Point defects in crystals that contain germanium, computed change in volume per atom and distance to the site's neighbours

12 point defects in crystals that contain germanium are listed below with their change in volume per atom and distance to the site's neighbours. All values were calculated with SevenNet-0 in SevenNet.

| crystal | crystal structure | defect | change in volume (%) | mean distance to neighbours (Å) |
|---|---|---|---|---|
| Hf2NiPtGe2 | P-4m2 | Au-doped, cell of 24 atoms | 2.8 | 2.694 |
| SiGe2C | R3m | Sb-doped, cell of 28 atoms | 2.0 | 2.239 |
| Si3Ge5 | P3m1 | Sb-doped, cell of 32 atoms | 2.0 | 2.624 |
| Si5Ge2C3 | C2 | 20% Al | 1.8 | 2.084 |
| Ni6SiGe | P4/mmm | 4.17% Al | 1.3 | 2.516 |
| WMoSi2Ge2 | Cmmm | Sb-doped, cell of 36 atoms | 1.2 | 2.759 |
| Si7Ge | P3m1 | Sb-doped, cell of 32 atoms | 1.1 | 2.561 |
| Ge3N4 | I-43d | C-doped, cell of 28 atoms | 0.9 | 1.897 |
| Si2Ge | Cm | Ga-doped, cell of 24 atoms | 0.7 | 2.433 |
| TiGe2 | Fddd | 12.5% Ta | 0.3 | 2.803 |
| CeNi2Ge2 | I4/mmm | 10% Ga | 0.1 | 2.424 |
| Ge | diamond | 1.85% P | -0.4 | 2.429 |

Ge with 1.85% P sits at the bottom in change in volume per atom with -0.4 %. Au-doped Hf2NiPtGe2 sits at the top with 2.8 %. The distance to the site's neighbours and the change in volume per atom show no consistent connection here.